# Point defects in crystals that contain bismuth: defect formation energy and outward shift of the neighbours

This table covers 10 point defects in crystals that contain bismuth. The columns give defect formation energy and outward shift of the neighbours, calculated with PBE in the unnamed code.

| crystal | crystal structure | defect | defect formation energy (eV) | mean outward shift of neighbours (Å) |
|---|---|---|---|---|
| Al2BiAs | P3m1 | As-on-Al antisite (next to 1 As and 3 Bi), cell of 36 atoms | 1.06 | 0.119 |
| FeBiSO2 | P4mm | Bi-on-Fe antisite, cell of 30 atoms | 1.61 | 0.232 |
| YMgBiSb | P4/nmm | Mg vacancy, cell of 31 atoms | −0.21 | −0.095 |
| NaTi2BiO6 | R3 | Ti vacancy (6-fold site), cell of 29 atoms | 12.60 | 0.290 |
| Y4Bi3Sb | Pm-3m | Bi-on-Sb antisite, cell of 32 atoms | 0.48 | 0.033 |
| Ti4Bi2O11 | C2/m | Bi vacancy, cell of 33 atoms | 6.14 | 0.298 |
| HfPdBi | I4mm | Bi-on-Hf antisite, cell of 27 atoms | 1.06 | 0.261 |
| CuBi | NiAs type | Bi-on-Cu antisite, cell of 32 atoms | 1.46 | 0.234 |
| Bi2Sb2Te5Se | Cm | Bi vacancy (next to 2 Se and 4 Te), cell of 29 atoms | 1.93 | 0.178 |
| Bi3SbTe6 | – | Te-on-Bi antisite (site 2 of 3), sheet, cell of 20 atoms | 1.28 | 0.069 |

Sorted by outward shift of the neighbours, the crystals show a mostly rising defect formation energy. A crystal with a larger outward shift of the neighbours usually has a higher defect formation energy. Compare the Bi-on-Hf antisite in HfPdBi and the Bi vacancy in Bi2Sb2Te5Se. For the Bi-on-Hf antisite in HfPdBi, the outward shift of the neighbours is 0.261 Å, for the Bi vacancy in Bi2Sb2Te5Se it is 0.178 Å. So the outward shift of the neighbours of the Bi-on-Hf antisite in HfPdBi is larger. But the defect formation energy of the Bi-on-Hf antisite in HfPdBi, 1.06 eV, is lower than that of the Bi vacancy in Bi2Sb2Te5Se, 1.93 eV. Split the table by whether the crystals contain antimony. The 4 that do have a mean outward shift of the neighbours of 0.046 Å. The others have a mean of 0.239 Å. The Bi vacancy in Ti4Bi2O11 has the largest outward shift of the neighbours in the table, 0.298 Å. The smallest outward shift of the neighbours belongs to the Mg vacancy in YMgBiSb, with −0.095 Å.